The table lists the formation energy and mean nearest-neighbour distance of 7 crystals that contain scandium, as calculated with HSE06 in the unnamed code.

```
crystal            formation energy (eV/atom)  mean nearest-neighbour distance (Å)
MgScAu2 (Heusler)                     -0.7600                               2.8869
ScAgS2 (P-42_1m)                      -1.3709                               2.5515
Y2Sc2InN5 (C2/m)                      -1.4701                               2.2729
YSc3InN5 (Imm2)                       -1.5242                               2.2639
ScVO4 (I4_1/a)                        -2.9734                               1.7925
YSc3O6 (Pmn2_1)                       -3.5333                               2.1119
Y7ScO12 (Pm)                          -3.5853                               2.2199
```

A general tendency is observed for the formation energy and the mean nearest-neighbour distance to rise together. One departure is seen for ScVO4, whose formation energy of -2.9734 eV/atom is higher than the -3.5853 eV/atom of Y7ScO12, while its mean nearest-neighbour distance of 1.7925 Å is smaller than the 2.2199 Å of Y7ScO12.